## Computed values of minimum optical phonon frequency, isotopically pure lattice thermal conductivity at 300 K and band gap across crystals that contain antimony

This section reports calculated minimum optical phonon frequency, isotopically pure lattice thermal conductivity at 300 K and band gap for 10 crystals that contain antimony. All values were obtained with r2SCAN as implemented in the unnamed code.

\begin{tabular}{lrrr}
\hline
crystal & min. optical phonon at Γ (cm⁻¹) & lattice thermal conductivity at 300 K, single isotopes (W/(m K)) & band gap (eV) \\
\hline
Ga3Sb2P (Imm2) & 60 & 23 & 0.51 \\
Ga5SbAs4 (Imm2) & 58 & 24 & 0.52 \\
Al2Ga2SbAs3 (Amm2) & 52 & 30 & 0.50 \\
Al2GaInSb4 (P-4m2) & 45 & 20 & 0.79 \\
GaSb (R-3m) & 42 & 21 & 0.27 \\
AlGaIn2Sb4 (P-4m2) & 41 & 15 & 0.45 \\
AlIn3Sb4 (P3m1) & 30 & 11 & 0.41 \\
In5SbAs3P (R3m) & 29 & 13 & 0.00 \\
Ga3In2Sb5 (R3m) & 29 & 12 & 0.00 \\
Ga4In3Sb7 (R3m) & 24 & 12 & 0.00 \\
\hline
\end{tabular}

No crystal in the table exceeds the isotopically pure lattice thermal conductivity at 300 K of Al2Ga2SbAs3, which is 30 W/(m K), and none falls below that of AlIn3Sb4, which is 11 W/(m K). In general, the isotopically pure lattice thermal conductivity at 300 K is higher where the minimum optical phonon frequency is higher, with some exceptions. The tendency does not hold for Ga3Sb2P and Al2Ga2SbAs3: with 60 cm⁻¹ the minimum optical phonon frequency of Ga3Sb2P is higher than the 52 cm⁻¹ of Al2Ga2SbAs3, while the isotopically pure lattice thermal conductivity at 300 K of Ga3Sb2P, 23 W/(m K), is lower than that of Al2Ga2SbAs3, 30 W/(m K). For the 6 crystals that contain indium, the isotopically pure lattice thermal conductivity at 300 K averages 14 W/(m K). The corresponding figure for the other crystals is 24 W/(m K).